We calculated the band gaps of 8 crystals of space group P-4m2 with PBEsol+D3, using GPAW. The results are collected in the table. The structures used here had been relaxed beforehand with r2SCAN. Unlike the other columns, the mean atomic mass followed directly from the formula. As a rule, PBEsol+D3 band gaps are smaller than measured ones.

| crystal | mean atomic mass (u) | band gap (eV) |
|---|---|---|
| In2SbAs | 106.6 | 0.0 |
| InB3P4 | 33.9 | 0.0 |
| GaInSb2 | 107.0 | 0.0 |
| AlInSbAs | 84.6 | 0.0 |
| Zn3CdO4 | 46.6 | 0.2 |
| Cd2TeSe | 107.8 | 0.3 |
| Cd4Te3Se | 113.9 | 0.4 |
| Mg3CdO4 | 31.2 | 1.7 |

The 4 crystals that contain indium had a mean band gap of 0.0 eV, the others one of 0.7 eV. Across the table, the mean atomic mass gave no clear indication of the band gap.